The table lists the density and mean nearest-neighbour distance of 9 crystals of space group P-6m2, as calculated with PW91 in GPAW 26.7.0. The mean atomic mass is derived from the chemical formula rather than from the calculations.

| crystal | density (g/cm³) | mean atomic mass (u) | mean nearest-neighbour distance (Å) |
|---|---|---|---|
| Pt7Si4 | 13.906 | 134.4 | 2.4556 |
| NbW2C3 | 11.047 | 82.8 | 2.1023 |
| MnFeNi2 | 8.599 | 57.0 | 2.4755 |
| Ru7Si4 | 8.593 | 74.5 | 2.4283 |
| Ni7Si4 | 6.792 | 47.6 | 2.3193 |
| AlGaIn2O6 | 6.016 | 42.2 | 1.9881 |
| CuScO2 | 4.682 | 35.1 | 2.1183 |
| AlGaIn2S6 | 4.008 | 51.9 | 2.4621 |
| Mg3ZnSe4 | 3.835 | 56.8 | 2.5769 |

Where the density is higher, the mean atomic mass is usually higher too. Not all crystals follow this pattern. For AlGaIn2O6, the density is 6.016 g/cm³ and thus higher than the 3.835 g/cm³ of Mg3ZnSe4, while the mean atomic mass of AlGaIn2O6 (42.2 u) is lower than that of Mg3ZnSe4 (56.8 u). A volume per atom of 24.59 Å³ is found for Mg3ZnSe4, against 11.66 Å³ for AlGaIn2O6. Because density is mean atomic mass over volume per atom, this larger volume makes Mg3ZnSe4 the less dense of the two, even with its heavier atoms. The density ranges from 3.835 g/cm³ for Mg3ZnSe4 to 13.906 g/cm³ for Pt7Si4. Among the listed crystals, 3 contain silicon. Their mean density is 9.764 g/cm³, compared with 6.365 g/cm³ for the rest.

With PW91, volumes are usually obtained slightly too large, and densities correspondingly slightly too low.